Calculated volume per atom and minimum direct gap of crystals that contain tungsten

For 10 crystals that contain tungsten, volume per atom and minimum direct gap were computed at the AM05 level using SIESTA and are summarized in the table.

| crystal | structure | volume per atom (Å³) | minimum direct gap (eV) |
|---|---|---|---|
| W2MoO9 | P-3m1 | 13.79 | 0.396 |
| WO3 | P4/nmm | 13.91 | 0.399 |
| InCuW2O8 | C2/c | 11.61 | 0.735 |
| WO3 | P4/ncc | 13.61 | 0.923 |
| WO3 | P6/mmm | 15.08 | 1.248 |
| HfWO5 | I4mm | 19.12 | 1.383 |
| WN2 | P6_3/mmc | 9.45 | 1.792 |
| HfWO5 | C2/m | 14.09 | 1.982 |
| MgWO4 | P2/c | 11.14 | 3.323 |
| CsLiWO4 | F-43m | 21.51 | 4.765 |

The largest volume per atom is found for CsLiWO4, the smallest volume per atom for WN2. No correlation between minimum direct gap and volume per atom can be identified from these values.